# Maximum atomic spin moment and density of states near the Fermi level across point defects in crystals that contain cobalt

The table below lists the calculated maximum atomic spin moment and density of states near the Fermi level of 9 point defects in crystals that contain cobalt. All values were obtained with PBEsol in Quantum ESPRESSO 7.5. The geometries were not optimised in these calculations but taken from an earlier relaxation with PBE.

```
crystal      crystal structure                               defect  max. spin moment of an atom (μB)  DOS within 0.4 eV of the Fermi level (states/eV per atom)
NbCo2              cubic Laves  Nb-on-Co antisite, cell of 24 atoms                               0.0                                                      1.438
Al2CoCu                 P4/mmm                               25% Ru                               0.1                                                      0.405
TaCo6W                   P-6m2                             16.7% Ni                               0.3                                                      0.876
Al6Co3AgRu2              P-3m1                             16.7% Cd                               0.6                                                      0.617
Co2NiIr                   P3m1                               25% Li                               1.8                                                      1.085
Co2Ni9Pt                P4/mmm                             11.1% Cu                               1.9                                                      1.420
Al4Co                     R-3m                               25% Mn                               2.7                                                      0.520
Fe2CoNi                 P4/mmm                               25% Cu                               2.8                                                      1.073
MnFe2Co2Ni7               Pmmm                             14.3% Cu                               3.2                                                      0.828
```

The highest density of states near the Fermi level in the table belongs to the Nb-on-Co antisite in NbCo2 (1.438 states/eV per atom), the lowest to Al2CoCu with 25% Ru (0.405 states/eV per atom). No consistent connection between density of states near the Fermi level and maximum atomic spin moment can be read from these values.